Table of change in volume per atom and distance to the site's neighbours: point defects in crystals that contain silver

This table holds the change in volume per atom and distance to the site's neighbours of 16 point defects in crystals that contain silver. All values were computed in VASP at the PBEsol level.

| crystal | crystal structure | defect | change in volume (%) | mean distance to neighbours (Å) |
|---|---|---|---|---|
| AgHgAsS3 | Cc | 16.7% Li | −2.748 | 2.50 |
| LiAg3 | I4/mmm | 4.17% Ni | −1.568 | 2.76 |
| AgSbO3 | Fd-3m | Mn-doped, cell of 40 atoms | −0.111 | 2.39 |
| AgAuPd2 | P2/m | Pt-doped, cell of 32 atoms | 0.052 | 2.80 |
| LiTa2AgO6 | R3 | Cd-doped, cell of 40 atoms | 0.365 | 2.21 |
| Sc2AgGeN4 | P-6m2 | Mo-doped, cell of 32 atoms | 0.463 | 2.00 |
| In5AgSe8 | P-42m | Pb-doped, cell of 28 atoms | 0.500 | 2.85 |
| AlAgS2 | I-42d | As-doped, cell of 32 atoms | 0.981 | 2.47 |
| Ag3Sb | Pmm2 | 8.33% Mg | 1.015 | 3.00 |
| Cs2AgBiBr6 | Fm-3m | Cd-doped, cell of 40 atoms | 1.188 | 2.77 |
| In4CuAg | I422 | Cd-doped, cell of 24 atoms | 1.429 | 2.90 |
| In2Ag9Au | P4/mmm | Pb-doped, cell of 24 atoms | 1.467 | 2.97 |
| BaAlAgH6 | F-43m | Cd-doped, cell of 36 atoms | 1.992 | 2.02 |
| CuAg | P4/nmm | 12.5% Cd | 3.631 | 2.76 |
| AlAgO2 | P6_3/mmc | In-doped, cell of 32 atoms | 4.097 | 2.10 |
| AgCl | R-3m | 25% Cd, +2.4% biaxial strain in the (111) plane | 5.349 | 2.77 |

Sorted by change in volume per atom, the crystals show no clear pattern in their distances to the site's neighbours. Of the crystals in the table, AgCl with 25% Cd has the largest change in volume per atom, 5.349 %, and AgHgAsS3 with 16.7% Li the smallest, −2.748 %.